Sulfur-doped crystals: maximum gap near the Fermi level and distance to the site's neighbours

The table lists the maximum gap near the Fermi level and distance to the site's neighbours of 7 sulfur-doped crystals, calculated with PBEsol in VASP.

| crystal | crystal structure | defect | max. gap near the Fermi level (eV) | mean distance to neighbours (Å) |
|---|---|---|---|---|
| Be2SiGeP4 | I-4 | S-doped, cell of 32 atoms | 0.6 | 2.2646 |
| AlP | wurtzite | S-doped, cell of 36 atoms | 1.8 | 2.4246 |
| Al5AsP4 | I-4m2 | S-doped, cell of 30 atoms | 1.4 | 2.4267 |
| MgCdTe2 | P3m1 | S-doped, cell of 36 atoms | 1.0 | 2.5537 |
| Ca3AsCl3 | Pm-3m | S-doped, cell of 28 atoms | 1.8 | 2.7161 |
| PbF2 | R-3m | S-doped, −3% biaxial strain in the (111) plane, cell of 24 atoms | 3.0 | 2.9290 |
| PbBrF | P4/nmm | S-doped, cell of 24 atoms | 2.0 | 3.3444 |

Of all crystals listed, S-doped PbF2 has the largest maximum gap near the Fermi level (3.0 eV), while S-doped Be2SiGeP4 has the smallest maximum gap near the Fermi level (0.6 eV). In most cases, the crystals with the larger maximum gap near the Fermi level also have the larger distance to the site's neighbours. S-doped AlP and S-doped MgCdTe2 run against this tendency. S-doped AlP has the larger maximum gap near the Fermi level of the two (1.8 eV against 1.0 eV), yet its distance to the site's neighbours is smaller (2.4246 Å against 2.5537 Å). A mean maximum gap near the Fermi level of 1.3 eV is found for the 3 crystals that contain phosphorus, while the other crystals average 1.9 eV.